## Crystals of space group C222: lattice parameters a

The table lists the lattice parameters a of 8 crystals of space group C222, calculated with rev-vdW-DF2 in CP2K. The column for mean atomic mass is derived from the formula, not from the calculations.

```json
[
  {"crystal": "TiSi2O6", "a (Å)": 5.156, "mean atomic mass (u)": 22.23},
  {"crystal": "Zr2HfTiO8", "a (Å)": 5.592, "mean atomic mass (u)": 44.73},
  {"crystal": "Al4GaInAs6", "a (Å)": 5.814, "mean atomic mass (u)": 61.83},
  {"crystal": "In3As2P", "a (Å)": 6.114, "mean atomic mass (u)": 87.55},
  {"crystal": "Hf3Si2Ge4", "a (Å)": 5.096, "mean atomic mass (u)": 98.02},
  {"crystal": "Hf2TaSi2Ge4", "a (Å)": 5.027, "mean atomic mass (u)": 98.29},
  {"crystal": "Ta3Si2Ge4", "a (Å)": 4.955, "mean atomic mass (u)": 98.84},
  {"crystal": "AlGaIn4Bi4P2", "a (Å)": 6.387, "mean atomic mass (u)": 121.15}
]
```

The data give no clear sign that the lattice parameter a depends on the mean atomic mass. The largest lattice parameter a in the table belongs to AlGaIn4Bi4P2, at 6.387 Å, and the smallest lattice parameter a to Ta3Si2Ge4, at 4.955 Å. For the 3 crystals that contain indium, the mean lattice parameter a is 6.105 Å. The remaining crystals average 5.165 Å.